**Crystals of two elements compared by densities of states near the Fermi level**

We calculate the densities of states near the Fermi level of 11 crystals of two elements. We use PW91 and run the calculations in ABINIT. The table below shows the results. We take the structures as relaxed with PBEsol. The mean atomic mass is not a calculated result. It follows from the formula alone.

| crystal | structure | mean atomic mass (u) | DOS within 0.2 eV of the Fermi level (states/eV per atom) |
|---|---|---|---|
| HgTe | I-4m2 | 164.1 | 0.39 |
| CdTe | I-4m2 | 120.0 | 0.35 |
| AgRu3 | P4/mmm | 102.8 | 1.29 |
| Al2Pt | antifluorite | 83.0 | 0.39 |
| LaAl2 | cubic Laves | 64.3 | 0.63 |
| CoCu | WC type | 61.2 | 1.00 |
| SrAl2 | cubic Laves | 47.2 | 0.49 |
| Cr2N | P-31m | 39.3 | 1.00 |
| CaAl2 | cubic Laves | 31.3 | 0.45 |
| ScN | rock salt | 29.5 | 0.02 |
| SiC | WC type | 20.0 | 0.28 |

We find no clear link between the mean atomic mass and the density of states near the Fermi level in these crystals. At the top of the density of states near the Fermi level scale stands AgRu3, with 1.29 states/eV per atom. At the bottom stands ScN, with 0.02 states/eV per atom.